This table lists 7 films that contain lead with their band gap and surface energy. All values were calculated with PBEsol in VASP.

```
crystal          crystal structure    film  band gap (eV)  surface energy (J/m²)
PbS(110)                 rock salt  14.6 Å            0.0                    0.5
Fe2RuPb(110)               Heusler   4.3 Å            0.0                    0.9
Pb2SeS(110)                   P4mm  18.4 Å            0.8                    0.3
SrPbF4(11-20)                 R-3m   6.2 Å            4.4                    0.5
GePb2C(11-20)                  R3m   4.0 Å            0.5                    0.5
CdPbTeSe(11-20)               P3m1   4.6 Å            1.9                    0.2
PdPb2(101)                  I4/mcm   6.7 Å            0.0                    0.7
```

A larger band gap usually comes with a lower surface energy in this table, with some exceptions. For SrPbF4(11-20) and Pb2SeS(110) the tendency is reversed: band gap 4.4 eV against 0.8 eV, surface energy 0.5 J/m² against 0.3 J/m², so SrPbF4(11-20) has the larger band gap but the higher surface energy. The highest surface energy in the table belongs to Fe2RuPb(110), at 0.9 J/m², and the lowest to CdPbTeSe(11-20), at 0.2 J/m².